The table lists 10 crystals that contain oxygen with their minimum optical phonon frequency and elastic constant C33. Every value comes from my PET-OMat-S+D3(BJ) calculations in UPET 0.3.1.

```
crystal     structure  min. optical phonon at Γ (cm⁻¹)  C33 (GPa)
Mg4ZnO5        I4/mmm                            130.6        292
Li2WSnO6           R3                            158.7        250
NbGaO4          I-4m2                            124.7        172
CdMoSiO6         P312                             94.7        149
La2O3           P-3m1                            100.8        125
WMoO4           P-6m2                             22.2        112
LaClO          P4/nmm                            112.0        103
TaNb2AsO10        P-4                             67.6         94
TaVMo2O11         R3m                             28.4         69
PbO            P4/nmm                             80.1         23
```

I get the highest elastic constant C33 for Mg4ZnO5 (292 GPa) and the lowest elastic constant C33 for PbO (23 GPa). As far as I can see, minimum optical phonon frequency and elastic constant C33 tend to rise together here. Compare PbO with WMoO4. The minimum optical phonon frequency of PbO is 80.1 cm⁻¹, that of WMoO4 22.2 cm⁻¹, but the elastic constant C33 of PbO, 23 GPa, is lower than that of WMoO4, 112 GPa.